The table below gives the defect formation energy and outward shift of the neighbours of 16 oxygen vacancies, which I calculated with PBEsol in VASP.

```
crystal	crystal structure	defect	defect formation energy (eV)	mean outward shift of neighbours (Å)
ZrHfNb2O8	Pmm2	O vacancy (site 4 of 6), cell of 23 atoms	4.544	-0.160
Ca3P2O8	R-3m	O vacancy (2-fold site), cell of 51 atoms	4.773	-0.232
Zn2CdO3	P6_3mc	O vacancy (next to 1 Cd and 3 Zn), cell of 35 atoms	3.348	-0.158
Y2O3	P-3m1	O vacancy (6-fold site), cell of 29 atoms	0.217	0.054
BaZr2PbO6	Amm2	O vacancy (site 4 of 4), cell of 29 atoms	4.908	0.198
ZrHf2TiO8	P-42m	O vacancy (4-fold site), cell of 23 atoms	5.800	-0.140
Ta3NbO10	P1	O vacancy (site 1 of 10), cell of 27 atoms	6.417	-0.107
GeSnO4	Pmn2_1	O vacancy (next to 3 Sn), cell of 23 atoms	3.945	-0.032
MgNi4O5	R-3m	O vacancy (site 2 of 3), cell of 39 atoms	1.896	-0.097
CaCdO2	P4/mmm	O vacancy (next to 4 Ca and 2 Cd), cell of 31 atoms	4.593	0.027
KLiTa2O6	R3	O vacancy (3-fold site), cell of 29 atoms	6.033	0.069
Zn3CdO4	P3m1	O vacancy (site 2 of 4), cell of 31 atoms	3.989	-0.141
Ba3HfSn2O9	P4/mmm	O vacancy (site 4 of 4), cell of 29 atoms	4.254	-0.066
La2LuYO6	P3m1	O vacancy (next to 3 La and 1 Y), cell of 29 atoms	6.724	0.004
BaSrTiO4	I4mm	O vacancy (site 1 of 3), cell of 34 atoms	5.308	0.192
Zr2HfTiO8	Cm	O vacancy (site 7 of 8), cell of 35 atoms	6.082	0.032
```

The defect formation energy and the outward shift of the neighbours do not follow each other in any clear way here. The 3 crystals that contain barium have a mean outward shift of the neighbours of 0.108 Å, against -0.068 Å for the others. I find the largest value of outward shift of the neighbours for the O vacancy in BaZr2PbO6, 0.198 Å, and the smallest for the O vacancy in Ca3P2O8, -0.232 Å.